The table below covers 15 manganese-doped crystals that contain oxygen. Its columns give the change in volume per atom and distance to the site's neighbours. None of these values was measured. They come from PET-OMat-S calculations in UPET 0.3.1.

```
crystal	crystal structure	defect	change in volume (%)	mean distance to neighbours (Å)
TiCrO4	Cmmm	Mn-doped, cell of 24 atoms	-0.5	1.93
SrTiO3	cubic perovskite	Mn-doped, cell of 40 atoms	-0.8	1.94
Ta2O5	C2/c	Mn-doped, cell of 28 atoms	-1.7	1.95
Cu2O	Pn-3m	Mn-doped, cell of 48 atoms	0.7	1.96
Li6BrClO2	P4/mmm	Mn-doped, cell of 30 atoms	3.6	2.01
ZnCuO2	P-4m2	Mn-doped, cell of 32 atoms	0.6	2.02
AlBO3	R-3c	Mn-doped, cell of 40 atoms	1.9	2.05
RuO2	P4_2/mnm	Mn-doped, cell of 24 atoms	0.4	2.05
MgZn2O3	P3m1	Mn-doped, cell of 36 atoms	0.7	2.07
ZnO	wurtzite	Mn-doped, cell of 36 atoms	0.7	2.07
MgZn3O4	Cm	Mn-doped, cell of 48 atoms	0.5	2.08
MgZnO2	R3m	Mn-doped, cell of 28 atoms	0.9	2.08
Ti2O3	R-3c	Mn-doped, cell of 40 atoms	0.7	2.17
Li2TaNbO6	R3	Mn-doped, cell of 40 atoms	1.1	2.22
Na2MoO4	spinel	Mn-doped, cell of 28 atoms	-3.1	2.25
```

The largest change in volume per atom belongs to Mn-doped Li6BrClO2 (3.6 %). The smallest change in volume per atom belongs to Mn-doped Na2MoO4 (-3.1 %). Knowing the distance to the site's neighbours of a crystal in this table does not tell you much about its change in volume per atom. Mn-doped Li6BrClO2 and Mn-doped ZnCuO2 have nearly the same distance to the site's neighbours, 2.01 Å and 2.02 Å. Their change in volume per atom differs clearly: 3.6 % against 0.6 %.